### Crystals that contain platinum: density of states near the Fermi level and Fermi velocity

What follows is a table of density of states near the Fermi level and Fermi velocity for 19 crystals that contain platinum, computed with PBE in CP2K 2026.2. The structures were not relaxed with the same method. That step had been done with PBEsol beforehand. The mean atomic mass is not a result of the calculations. It follows directly from the formula.

| crystal | structure | DOS within 0.2 eV of the Fermi level (states/eV per atom) | mean atomic mass (u) | mean Fermi velocity (×10⁵ m/s) |
|---|---|---|---|---|
| Fe3Pt | Cu3Au type | 1.05 | 90.7 | 3.23 |
| CoPtSiGe | P4mm | 0.57 | 88.7 | 3.23 |
| PtRuSiGe | P4mm | 0.56 | 99.2 | 3.32 |
| Cu2PtIr | R3m | 0.93 | 128.6 | 3.50 |
| PtIr3 | Imm2 | 1.38 | 192.9 | 3.55 |
| FePt | C2/m | 0.71 | 125.5 | 3.74 |
| CoCuPt | P3m1 | 0.90 | 105.9 | 3.81 |
| PtRu3 | Imm2 | 1.06 | 124.6 | 3.99 |
| MnFeNiPt | P4mm | 0.65 | 91.1 | 4.01 |
| Fe2NiPt | Pmmm | 0.59 | 91.4 | 4.39 |
| MnPtSn | half-Heusler | 0.60 | 122.9 | 5.40 |
| PtRu3 | Cu3Au type | 0.97 | 124.6 | 6.22 |
| MnGaPt2 | Heusler | 0.50 | 128.7 | 6.39 |
| NiPtSiGe | Pmm2 | 0.23 | 88.6 | 6.52 |
| PtTe | R-3m | 0.47 | 161.3 | 8.05 |
| Cu3Pt | R-3m | 0.34 | 96.4 | 8.54 |
| PtPb | NiAs type | 0.44 | 201.1 | 8.70 |
| Cu2AgPt | R3m | 0.34 | 107.5 | 8.75 |
| Pt2Si | I4/mmm | 0.25 | 139.4 | 10.38 |

On the whole, the Fermi velocity goes down as the density of states near the Fermi level goes up: where the density of states near the Fermi level is higher, the Fermi velocity is mostly lower. Compare PtRu3 (Cu3Au type) with PtRuSiGe: the density of states near the Fermi level is 0.97 states/eV per atom for PtRu3 (Cu3Au type) and 0.56 states/eV per atom for PtRuSiGe, so PtRu3 (Cu3Au type) has the higher density of states near the Fermi level. Even so, its Fermi velocity of 6.22 ×10⁵ m/s is higher than the 3.32 ×10⁵ m/s of PtRuSiGe. The 4 crystals that contain silicon have a mean density of states near the Fermi level of 0.40 states/eV per atom, the others one of 0.73 states/eV per atom.